# A worked example: change in volume per atom, gap between filled and empty levels and distance to the site's neighbours in point defects in crystals that contain cadmium

We calculated the change in volume per atom, gap between filled and empty levels and distance to the site's neighbours of 18 point defects in crystals that contain cadmium with HSE06, running the calculations in the unnamed plane-wave code. The table gathers the results.

```
crystal        crystal structure                      defect  change in volume (%)  gap between filled and empty levels (eV)  mean distance to neighbours (Å)
Cd2Sn2Sb3P                    C2                    12.5% Bi                   2.4                                      0.00                             2.98
In4CdP4S                     R3m  Ge-doped, cell of 40 atoms                  -0.5                                      0.00                             2.44
GaCd2AgTe4                 I-42m  Zn-doped, cell of 32 atoms                  -0.3                                      0.00                             2.66
ZnCd5Se2S4                    Cm  Cl-doped, cell of 24 atoms                   2.7                                      0.00                             2.77
CdTe                    wurtzite  Cu-doped, cell of 36 atoms                  -1.8                                      0.00                             2.63
Zn3Cd2Se4S                   R3m  Ga-doped, cell of 40 atoms                  -0.2                                      0.00                             2.43
CdAg2GeTe2Se2                 C2  Mg-doped, cell of 32 atoms                   0.8                                      0.00                             2.70
CdGeP2                     I-42d   V-doped, cell of 32 atoms                  -0.1                                      0.96                             2.31
MgCd2Hg2Te5                I-4m2  Se-doped, cell of 30 atoms                  -1.2                                      0.99                             2.71
Cd3Hg2SeS4                 I-4m2  Zn-doped, cell of 30 atoms                  -1.6                                      1.03                             2.38
BeCdGe2As4                   I-4  Si-doped, cell of 40 atoms                  -0.5                                      1.12                             2.39
CdSiSnO5                    C2/c  In-doped, cell of 32 atoms                   3.8                                      1.25                             2.01
CdSe                    wurtzite                    6.25% Zn                  -1.4                                      1.56                             2.50
ZnCdSi2P4                    I-4  Hg-doped, cell of 40 atoms                  -0.1                                      2.14                             2.52
CdCu2SiS4                 Pmn2_1  Zn-doped, cell of 32 atoms                  -1.5                                      2.41                             2.39
In2CdO4                   spinel                    12.5% Ga                  -2.4                                      2.56                             2.04
CdSnO3                      Pnma  Ge-doped, cell of 40 atoms                  -1.9                                      2.58                             1.94
BeCd3S4                    P-43m  Se-doped, cell of 32 atoms                   0.9                                      2.60                             2.29
```

Averaged over the 3 crystals that contain oxygen, the gap between filled and empty levels is 2.13 eV, compared with 0.85 eV for the remaining crystals. In this table, gap between filled and empty levels and distance to the site's neighbours tend to pull against each other, with a larger gap between filled and empty levels in most cases pairing with a smaller distance to the site's neighbours. Hg-doped ZnCdSi2P4 and V-doped CdGeP2 run against this tendency. Hg-doped ZnCdSi2P4 has the larger gap between filled and empty levels of the two (2.14 eV and 0.96 eV), while its distance to the site's neighbours is larger (2.52 Å and 2.31 Å). Judging by gap between filled and empty levels alone, you might expect the trend to hold for Se-doped MgCd2Hg2Te5 and Ge-doped In4CdP4S, since Se-doped MgCd2Hg2Te5 has the larger gap between filled and empty levels (0.99 eV against 0.00 eV). It does not hold here either: the distance to the site's neighbours of Se-doped MgCd2Hg2Te5, 2.71 Å, is larger than the 2.44 Å found for Ge-doped In4CdP4S.